Minimum direct gaps of crystals of space group Fd-3m that contain oxygen

The table lists the minimum direct gaps of 6 crystals of space group Fd-3m that contain oxygen, calculated with WC in FLEUR. Prior to these calculations, the crystal structures were relaxed with PBEsol. Values of the mean atomic mass were obtained from the formula, not from the calculations.

| crystal | minimum direct gap (eV) | mean atomic mass (u) |
|---|---|---|
| Ta2Cd2O7 | 2.38 | 63.5 |
| Y2Hf2O7 | 3.09 | 58.8 |
| La2Zr2O7 | 3.87 | 52.0 |
| CsAlO2 | 4.39 | 48.0 |
| Nb2Cd2O7 | 2.34 | 47.5 |
| Y2Ge2O7 | 3.52 | 39.6 |

Within this table, the mean atomic mass cannot be inferred from the minimum direct gap. The two show no clear trend. A similar minimum direct gap does not imply a similar mean atomic mass, as seen for Ta2Cd2O7 (2.38 eV, 63.5 u) and Nb2Cd2O7 (2.34 eV, 47.5 u).